### Calculated volumes per atom of crystals of space group P-3m1

For 9 crystals of space group P-3m1 I computed the volumes per atom with PBEsol. The calculations were carried out in GPAW, and the table summarizes the results. Unlike the other columns, the mean atomic mass is not a result of the calculations but is fixed by the formula.

```
crystal      mean atomic mass (u)  volume per atom (Å³)
ZrTi2N3                     38.16                 10.13
Ti3Al2Mo3C4                 44.45                 12.28
Sr2VSnS6                    53.73                 22.06
LuF3                        57.99                 13.79
TiTl2F6                     63.40                 15.86
ZrTa2B3                     80.93                 12.60
LiCd2Ag3                    92.56                 17.25
Sr2NbAsTe6                 110.87                 30.61
Rb2Hg7                     175.01                 29.11
```

- The volume per atom and the mean atomic mass broadly go together in this table. A larger volume per atom usually comes with a higher mean atomic mass.
- The trend breaks down for Sr2VSnS6 relative to ZrTa2B3. Its volume per atom is larger, at 22.06 Å³ against 12.60 Å³, but its mean atomic mass is lower, at 53.73 u against 80.93 u.
- The 3 crystals that contain titanium have a mean volume per atom of 12.76 Å³, compared with 20.90 Å³ for the remaining ones.
- The volume per atom ranges from 10.13 Å³ for ZrTi2N3 to 30.61 Å³ for Sr2NbAsTe6.